The table below lists the product of resistivity and mean free path and density of states near the Fermi level of 7 crystals that contain vanadium, calculated with r2SCAN in the unnamed code. The crystal structures used here had been relaxed beforehand with PBEsol.

```
crystal	structure	resistivity × mean free path (×10⁻¹⁶ Ω m²)	DOS within 0.2 eV of the Fermi level (states/eV per atom)
Nb2VCN2	I4mm	5.76	0.68
VB2	P6/mmm	7.20	0.37
Ti2VCN2	I4mm	8.04	0.44
V3CdN	Pm-3m	8.06	1.32
VAl2	P6/mmm	11.42	0.91
VGa2	P6/mmm	13.25	0.68
HfVN2	R3m	20.56	0.35
```

The density of states near the Fermi level does not appear to follow the product of resistivity and mean free path in any clear way across this table.